### Crystals that contain tantalum and their calculated density, formation energy and mean nearest-neighbour distance

Using Quantum ESPRESSO at the PBEsol level, the density, formation energy and mean nearest-neighbour distance were computed for 9 crystals that contain tantalum, and the table below reports them.

```
crystal	density (g/cm³)	formation energy (eV/atom)	mean nearest-neighbour distance (Å)
HfTaNbRu3 (P4mm)	13.23	-0.4061	2.711
TaB2 (I4_1/amd)	12.43	-0.7020	1.986
Ta6WGe7 (C2/m)	12.25	0.0025	2.611
TaNb3Bi2As2 (Cm)	10.82	-0.1987	2.656
CaTa3Pb2O9 (P4/mmm)	9.71	-2.3734	2.160
Ta2Ni3Ru2Si8 (R3m)	7.32	-0.3494	2.392
TaSi2 (fluorite)	7.31	0.3997	2.595
TaSbO5 (Pm)	6.61	-2.0501	1.918
YScTaNbO8 (P2)	6.21	-3.2473	1.958
```

- For most pairs of crystals in the table, the one whose mean nearest-neighbour distance is larger also has the higher formation energy.
- The tendency does not hold for HfTaNbRu3 and TaSi2. Here the crystal with the larger mean nearest-neighbour distance is HfTaNbRu3 (2.711 Å against 2.595 Å), but the formation energy of HfTaNbRu3 (−0.4061 eV/atom) is lower than that of TaSi2 (0.3997 eV/atom).
- Among all entries, TaSi2 shows the highest formation energy and YScTaNbO8 the lowest formation energy, with values of 0.3997 eV/atom and −3.2473 eV/atom respectively.